**Poisson's ratio and elastic constant C11 of crystals of space group R3 that contain oxygen**

Calculations with MACE-MPA-0 in MACE give the Poisson's ratio and elastic constant C11 of the 18 crystals of space group R3 that contain oxygen shown in the table.

| crystal | Poisson's ratio | C11 (GPa) |
|---|---|---|
| Lu3GaO6 | 0.310 | 280.91 |
| Al3InO6 | 0.272 | 382.67 |
| ScAl2Ga5O12 | 0.301 | 354.96 |
| Sc2TiBiO6 | 0.339 | 225.70 |
| Li2TaAsO6 | 0.201 | 275.12 |
| Zn2Cd2GeSn3O12 | 0.400 | 238.44 |
| Cd2SiSnO6 | 0.339 | 271.96 |
| LaScFeBiO6 | 0.294 | 239.87 |
| LaAl2Ga5O12 | 0.324 | 324.15 |
| Ti3CuAgP6TeO24 | 0.332 | 135.69 |
| ZnCdGeSnO6 | 0.296 | 257.68 |
| ZnGeSn2O6 | 0.346 | 210.65 |
| HfNiBi2O6 | 0.305 | 203.97 |
| Li2BiPO6 | 0.315 | 214.25 |
| LaScAlGaO6 | 0.286 | 316.25 |
| Cu4SiGeSn2O12 | 0.364 | 284.47 |
| YAl2Ga5O12 | 0.312 | 328.95 |
| CsNiP3O9 | 0.225 | 79.32 |

The elastic constant C11 of these crystals shows no clear dependence on their Poisson's ratio. The Poisson's ratio of ScAl2Ga5O12 (0.301) is close to that of HfNiBi2O6 (0.305), while the elastic constant C11 is 354.96 GPa and 203.97 GPa respectively. In the series ScAl2Ga5O12 0.301, YAl2Ga5O12 0.312, LaAl2Ga5O12 0.324, where one element moves down a group of the periodic table, the Poisson's ratio rises at each step.